# Table of band gaps for crystals that contain barium

Here we list band gaps for 6 crystals that contain barium. The calculations used PBEsol0 and were run in VASP. The crystal structures were relaxed with PBEsol before these calculations. Mean atomic mass comes from the chemical formula, not from the calculations.

| crystal | mean atomic mass (u) | band gap (eV) |
|---|---|---|
| BaSrHf2O6 (Amm2) | 67.79 | 5.8 |
| Ba2HfTiO6 (P4/mmm) | 59.70 | 4.6 |
| BaZrO3 (cubic perovskite) | 55.31 | 5.4 |
| BaSrZr2O6 (Pmm2) | 50.34 | 5.5 |
| BaTiO3 (R3m) | 46.64 | 4.5 |
| BaSrTi2O6 (Cm) | 41.67 | 4.1 |

In most cases, the mean atomic mass is higher where the band gap is larger. This is a tendency, not a rule. The trend does not hold for BaSrZr2O6 and Ba2HfTiO6. Band gap: 5.5 eV for BaSrZr2O6, 4.6 eV for Ba2HfTiO6. Mean atomic mass: 50.34 u for BaSrZr2O6, 59.70 u for Ba2HfTiO6. So BaSrZr2O6 has the larger band gap, but its mean atomic mass is lower. The calculations cannot tell whether each crystal can be made. Some of them are known only from calculations.